Table of bulk modulus and elastic constant C33 for crystals of space group P4/mmm

I calculated bulk modulus and elastic constant C33 for 11 crystals of space group P4/mmm with SevenNet-0, using SevenNet 0.13.0. The results are collected in the table below.

| crystal | bulk modulus (GPa) | C33 (GPa) |
|---|---|---|
| ZrTi2NbN4 | 287.83 | 559.9 |
| HfTiCN | 270.54 | 483.9 |
| Ta5RuW4 | 251.32 | 291.8 |
| SrZrAl2O6 | 200.59 | 332.7 |
| Sr2NbAlO6 | 165.08 | 257.1 |
| SrRu2PbO6 | 155.68 | 186.6 |
| CaV2PbO6 | 151.26 | 225.4 |
| ZnCdSn2O4 | 118.64 | 140.7 |
| Sr2CoNiO5 | 99.06 | 201.4 |
| LiAgF2 | 53.74 | 89.6 |
| Ca2SbF | 43.14 | 76.2 |

I find the highest bulk modulus for ZrTi2NbN4 (287.83 GPa) and the lowest for Ca2SbF (43.14 GPa). On the whole, a higher bulk modulus goes with a higher elastic constant C33 in this table. Ta5RuW4 and SrZrAl2O6 are an exception. Ta5RuW4 has the higher bulk modulus (251.32 GPa against 200.59 GPa). Yet its elastic constant C33 is lower, at 291.8 GPa against 332.7 GPa.